Gathered in the table are 10 point defects in crystals that contain tin, together with their distance to the site's neighbours and change in volume per atom as calculated with MACE using MACE-MPA-0+D3(BJ).

\begin{tabular}{lrrrr}
\hline
crystal & crystal structure & defect & mean distance to neighbours (Å) & change in volume (\%) \\
\hline
Mg4Si3SnN8 & C2 & Ge-doped, cell of 32 atoms & 1.8942 & 1.6 \\
Zn4SiSnO8 & I-4 & Li-doped, cell of 28 atoms & 1.9670 & -1.0 \\
NiSnF6 & R-3 & Pt-doped, cell of 32 atoms & 1.9749 & -1.3 \\
GeSnO4 & Cmmm & F-doped, cell of 24 atoms & 2.1503 & 2.6 \\
HfSnO4 & P-3m1 & N-doped, cell of 24 atoms & 2.1621 & 0.0 \\
GeSnS4 & I4\_1/a & Sb-doped, cell of 60 atoms & 2.4181 & 0.6 \\
PtSnSe3S & Pm & 25\% Al & 2.5454 & -2.7 \\
ZrSnSe3S & P3m1 & Al-doped, cell of 24 atoms & 2.5823 & -1.2 \\
ZrTiSn2S8 & P3m1 & In-doped, cell of 36 atoms & 2.6110 & -0.5 \\
SnS2 & CdI2 type & Y-doped, cell of 27 atoms & 2.7109 & 1.5 \\
\hline
\end{tabular}

At one end of the range of changes in volume per atom stands F-doped GeSnO4 with 2.6 %, at the other PtSnSe3S with 25% Al with -2.7 %. The distances to the site's neighbours do not follow the changes in volume per atom in any recognisable way across these crystals.